Films with (11-20) faces that contain phosphorus and their surface energy and mean nearest-neighbour distance

This table covers 16 films with (11-20) faces that contain phosphorus. It shows the surface energy and mean nearest-neighbour distance of each. The values were computed with PET-MAD-S 1.6, using UPET 0.3.1.

<table>
<tr><th>crystal</th><th>crystal structure</th><th>film</th><th>surface energy (J/m²)</th><th>mean nearest-neighbour distance (Å)</th></tr>
<tr><td>Nb2BP(11-20)</td><td>P6_3/mmc</td><td>5.0 Å</td><td>2.972</td><td>2.286</td></tr>
<tr><td>GaP(11-20)</td><td>wurtzite</td><td>5.8 Å</td><td>0.847</td><td>2.323</td></tr>
<tr><td>AlInSbP(11-20)</td><td>P3m1</td><td>4.3 Å</td><td>0.362</td><td>2.439</td></tr>
<tr><td>K2Be2AsP(11-20)</td><td>P-6m2</td><td>5.7 Å</td><td>0.629</td><td>2.431</td></tr>
<tr><td>Zn2PI(11-20)</td><td>R3m</td><td>8.1 Å</td><td>0.351</td><td>2.364</td></tr>
<tr><td>AlGa2SbP2(11-20)</td><td>P3m1</td><td>6.1 Å</td><td>0.731</td><td>2.389</td></tr>
<tr><td>In5SbAs3P(11-20)</td><td>R3m</td><td>8.7 Å</td><td>0.535</td><td>2.616</td></tr>
<tr><td>AlGa2P3(11-20)</td><td>P3m1</td><td>5.7 Å</td><td>0.978</td><td>2.331</td></tr>
<tr><td>WP(11-20)</td><td>WC type</td><td>6.4 Å</td><td>2.389</td><td>2.395</td></tr>
<tr><td>In5Sb2As2P(11-20)</td><td>R3m</td><td>6.7 Å</td><td>0.550</td><td>2.659</td></tr>
<tr><td>NaSnP(11-20)</td><td>P6_3mc</td><td>7.7 Å</td><td>0.644</td><td>2.637</td></tr>
<tr><td>In3AsP2(11-20)</td><td>P3m1</td><td>6.4 Å</td><td>0.715</td><td>2.548</td></tr>
<tr><td>Al2In3As2P3(11-20)</td><td>R3m</td><td>8.2 Å</td><td>0.664</td><td>2.443</td></tr>
<tr><td>AlGaInP3(11-20)</td><td>P3m1</td><td>7.9 Å</td><td>0.801</td><td>2.366</td></tr>
<tr><td>Al3Ga2As2P3(11-20)</td><td>R3m</td><td>7.9 Å</td><td>0.857</td><td>2.362</td></tr>
<tr><td>Al2In3P5(11-20)</td><td>R3m</td><td>8.2 Å</td><td>0.764</td><td>2.428</td></tr>
</table>

The surface energy mostly falls as the mean nearest-neighbour distance grows. A few crystals may break this pattern. Compare In3AsP2(11-20) with Zn2PI(11-20). The mean nearest-neighbour distance is larger for In3AsP2(11-20), at 2.548 Å against 2.364 Å. The surface energy of In3AsP2(11-20), 0.715 J/m², is nevertheless higher than that of Zn2PI(11-20), 0.351 J/m². Compare AlGa2SbP2(11-20) with WP(11-20). Their mean nearest-neighbour distances are close, 2.389 Å and 2.395 Å. Their surface energies are not, 0.731 J/m² and 2.389 J/m².